Table of mean nearest-neighbour distance, net spin moment per atom and band gap for single layers

In this exercise we look at 7 single layers. Their mean nearest-neighbour distance, net spin moment per atom and band gap were calculated with LDA, using VASP 6.6.1, and are listed in the table.

<table>
<tr><th>crystal</th><th>mean nearest-neighbour distance (Å)</th><th>net moment per atom (μB)</th><th>band gap (eV)</th></tr>
<tr><td>CrClO</td><td>2.056</td><td>1.0</td><td>0.4</td></tr>
<tr><td>MnSnP2Se4S2</td><td>2.238</td><td>0.5</td><td>0.5</td></tr>
<tr><td>CoCl2</td><td>2.352</td><td>1.0</td><td>0.0</td></tr>
<tr><td>Mn2TeSe</td><td>2.379</td><td>0.6</td><td>0.0</td></tr>
<tr><td>MnPTe3</td><td>2.493</td><td>0.3</td><td>0.0</td></tr>
<tr><td>CrWMo2As4I4</td><td>2.571</td><td>0.0</td><td>0.0</td></tr>
<tr><td>FeBi2Se4</td><td>2.711</td><td>0.6</td><td>0.0</td></tr>
</table>

- In most cases, a crystal with a larger mean nearest-neighbour distance has a smaller band gap.
- The tendency does not hold for MnSnP2Se4S2 and CrClO: MnSnP2Se4S2 has the larger mean nearest-neighbour distance, 2.238 Å against 2.056 Å, but a larger band gap, 0.5 eV against 0.4 eV.
- FeBi2Se4 has the largest mean nearest-neighbour distance in the table, 2.711 Å, and CrClO the smallest, 2.056 Å.